**Volume per atom and maximum zone-centre phonon frequency without LO shift for a set of crystals of space group Pm-3n**

The volume per atom and maximum zone-centre phonon frequency without LO shift were calculated for 14 crystals of space group Pm-3n. The method is PET-OMat-S. The program is UPET 0.3.1.

\begin{tabular}{lrr}
\hline
crystal & volume per atom (Å³) & max. phonon at Γ, no LO shift (cm⁻¹) \\
\hline
Nb3Co & 16.50 & 304.0 \\
CoMo3 & 14.49 & 289.7 \\
Nb3Pt & 17.57 & 293.1 \\
MgNi3O4 & 9.77 & 623.7 \\
PtMo3 & 15.66 & 246.1 \\
Zr3Au & 21.16 & 231.0 \\
OsRe3 & 15.11 & 242.6 \\
V3Si & 12.99 & 337.4 \\
NbGe3 & 17.22 & 255.9 \\
MoGe3 & 16.14 & 289.2 \\
Mn3Ga & 11.62 & 302.4 \\
Zr3Al & 21.23 & 238.6 \\
V3Al & 13.89 & 342.8 \\
AlMo3 & 15.25 & 340.9 \\
\hline
\end{tabular}

- Crystals with a higher maximum zone-centre phonon frequency without LO shift mostly have a smaller volume per atom.
- The tendency does not hold for Nb3Pt and OsRe3. The maximum zone-centre phonon frequency without LO shift of Nb3Pt is higher (293.1 cm⁻¹, against 242.6 cm⁻¹ for OsRe3). Its volume per atom is larger (17.57 Å³, against 15.11 Å³).
- The volume per atom is largest for Zr3Al (21.23 Å³) and smallest for MgNi3O4 (9.77 Å³).
- For OsRe3, the maximum zone-centre phonon frequency without LO shift is 242.6 cm⁻¹ and the volume per atom is 15.11 Å³. For Zr3Al, they are 238.6 cm⁻¹ and 21.23 Å³. So the maximum zone-centre phonon frequency without LO shift matches closely, but the volume per atom clearly differs.